### Films that contain nickel: net spin moment per atom and electron affinity

The table below lists the net spin moment per atom and electron affinity of 8 films that contain nickel, all calculated with r2SCAN in the unnamed plane-wave code.

| crystal | crystal structure | film | net moment per atom (μB) | electron affinity (eV) |
|---|---|---|---|---|
| Mg5Ni2O7(110) | – | 10 Å, Ni at the surface | 0.29 | 4.761 |
| TiNiO3(0001) | R-3 | 9.2 Å | 0.40 | 3.843 |
| NbNiO4(001) | P2/c | 5.0 Å | 0.17 | 6.466 |
| BaY2NiO5(100) | Immm | 3.7 Å | 0.22 | 1.809 |
| NiMoO4(110) | Cmcm | 14.1 Å | 0.33 | 4.132 |
| NiWO4(110) | P2/c | 10.6 Å | 0.33 | 6.166 |
| MnNiF6(11-20) | R-3 | 12.4 Å | 0.62 | 8.179 |
| NiAsO4(110) | I4_1md | 13.2 Å | 0.17 | 7.373 |

Comparing the electron affinity and the net spin moment per atom column, we find no clear trend between them.